## Calculated density and volume per atom of crystals that contain tin

The density and volume per atom of 20 crystals that contain tin are given below. These values come from calculations with PET-OMAD-S in UPET 0.3.1. The mean atomic mass is not a calculated result. It follows directly from the chemical formula. A calculation like this cannot settle whether a crystal can be made. Several of the crystals here exist only on paper.

| crystal | mean atomic mass (u) | density (g/cm³) | volume per atom (Å³) |
|---|---|---|---|
| CoAg2Sn (P4/nmm) | 98.3 | 10.233 | 16.0 |
| Cu2AgSn2 (C2/m) | 94.5 | 8.947 | 17.5 |
| HfSnO4 (Cmmm) | 60.2 | 8.129 | 12.3 |
| Zr5CuSn3 (P6_3/mcm) | 97.3 | 7.884 | 20.5 |
| NaLaHfSnO6 (I-4) | 55.5 | 7.049 | 13.1 |
| GeSnTe2 (Imma) | 111.6 | 6.551 | 28.3 |
| Ge2SnPb (R3m) | 117.8 | 6.498 | 30.1 |
| SnSe (Pnma) | 98.8 | 6.405 | 25.6 |
| ZrTiSn2O6 (P4/mmm) | 47.3 | 6.036 | 13.0 |
| ZrSnO4 (I4_1/amd) | 45.7 | 5.801 | 13.1 |
| Cu2ZnSnSe4 (I-4) | 78.4 | 5.752 | 22.6 |
| MgSnN2 (P-6m2) | 42.8 | 5.477 | 13.0 |
| SiGe6Sn3 (R3m) | 82.0 | 5.252 | 25.9 |
| Si3SnO8 (C2/m) | 27.6 | 5.183 | 8.8 |
| Mg3SnTe2Se2 (Pmmm) | 75.6 | 5.109 | 24.6 |
| Si3Ge5Sn2 (Imm2) | 68.5 | 4.769 | 23.8 |
| SiGe2Sn (Fmm2) | 73.0 | 4.630 | 26.2 |
| Zn2SiSnP4 (I-4) | 50.2 | 4.077 | 20.4 |
| Sn2Se6C (C222) | 80.4 | 4.051 | 32.9 |
| Si8GeSn (R3m) | 41.6 | 3.212 | 21.5 |

The mean atomic mass and the volume per atom go roughly hand in hand here. A higher mean atomic mass generally comes with a larger volume per atom. An exception to the trend: CoAg2Sn has a higher mean atomic mass than SiGe2Sn (98.3 u against 73.0 u), but a smaller volume per atom (16.0 Å³ against 26.2 Å³). We find the same kind of exception for HfSnO4 and Si8GeSn. Here HfSnO4 has the higher mean atomic mass, 60.2 u compared with 41.6 u. Its volume per atom should then follow the tendency. Instead, the volume per atom of HfSnO4 is smaller, at 12.3 Å³ compared with 21.5 Å³ for Si8GeSn.